SIESTA calculations with revPBE gave the minimum direct gap and electron affinity of the 6 films that contain cadmium in the table. Geometries come from an earlier relaxation with PBEsol.

```
crystal,crystal structure,film,minimum direct gap (eV),electron affinity (eV)
CdGeP2(110),I-42d,4.0 Å,1.3,4.1
HgCdSe2(11-20),P3m1,6.5 Å,1.7,3.9
CdHgTeS(11-20),R3m,4.4 Å,2.1,3.2
Cd3TeSeS(11-20),P3m1,4.3 Å,2.4,3.2
CdTiO3(10-11),R-3,8.7 Å,2.8,2.9
Mg2CdO3(100),C2/m,13.2 Å,2.2,2.5
```

The largest electron affinity belongs to CdGeP2(110), at 4.1 eV, and the smallest electron affinity to Mg2CdO3(100), at 2.5 eV. On the whole, the electron affinity is smaller for crystals whose minimum direct gap is larger. An exception: Cd3TeSeS(11-20) has a larger minimum direct gap than Mg2CdO3(100) (2.4 eV against 2.2 eV), yet its electron affinity is larger (3.2 eV against 2.5 eV).